# Electron affinity, ionisation energy and minimum direct gap of films with (10-10) faces

Listed below are 15 films with (10-10) faces, each with its electron affinity, ionisation energy and minimum direct gap, all calculated with r2SCAN as implemented in VASP 6.6.1. These calculations start from structures that had already been relaxed with PBE.

| crystal | crystal structure | film | electron affinity (eV) | ionisation energy (eV) | minimum direct gap (eV) |
|---|---|---|---|---|---|
| LiCl(10-10) | wurtzite | 10.2 Å | 1.4 | 7.8 | 6.490 |
| K2Si2Pb2O7(10-10) | P-3 | 14.9 Å | 1.4 | 4.9 | 3.538 |
| MgTe(10-10) | wurtzite | 12.0 Å | 3.1 | 6.1 | 3.003 |
| K2PtF6(10-10) | P-3m1 | 20.4 Å | 3.4 | 6.3 | 2.904 |
| CdS(10-10) | wurtzite | 14.6 Å | 4.4 | 6.2 | 1.748 |
| ZnO(10-10) | wurtzite | 5.7 Å | 4.4 | 6.1 | 1.669 |
| Al2GaB3P3N3(10-10) | P31m | 14.3 Å | 3.4 | 5.0 | 1.635 |
| CdSe(10-10) | wurtzite | 11.4 Å | 4.5 | 6.0 | 1.518 |
| Zn3TeSe2(10-10) | – | 10 Å, Te at the surface | 3.6 | 5.1 | 1.508 |
| Sc2AlN3(10-10) | P-3m1 | 10.8 Å | 2.9 | 4.0 | 1.232 |
| ScAlN2(10-10) | R-3m | 5.3 Å | 3.6 | 4.6 | 1.039 |
| KAlMo2O8(10-10) | P-3m1 | 9.7 Å | 5.8 | 6.5 | 0.828 |
| HfTiC2(10-10) | R-3m | 3.7 Å | 3.4 | 4.0 | 0.657 |
| YAl2N3(10-10) | P-3m1 | 13.4 Å | 1.7 | 2.2 | 0.554 |
| Sc2InN3(10-10) | P-3m1 | 11.3 Å | 3.3 | 3.8 | 0.527 |

The minimum direct gap ranges from 0.527 eV for Sc2InN3(10-10) to 6.490 eV for LiCl(10-10). In general, the ionisation energy increases with the minimum direct gap, although the correspondence is not strict. K2Si2Pb2O7(10-10) departs from this trend. Its minimum direct gap is larger than that of KAlMo2O8(10-10) (3.538 eV against 0.828 eV), yet its ionisation energy is lower (4.9 eV against 6.5 eV). The mean minimum direct gap is 0.997 eV among the 5 crystals that contain nitrogen and 2.386 eV among those that do not.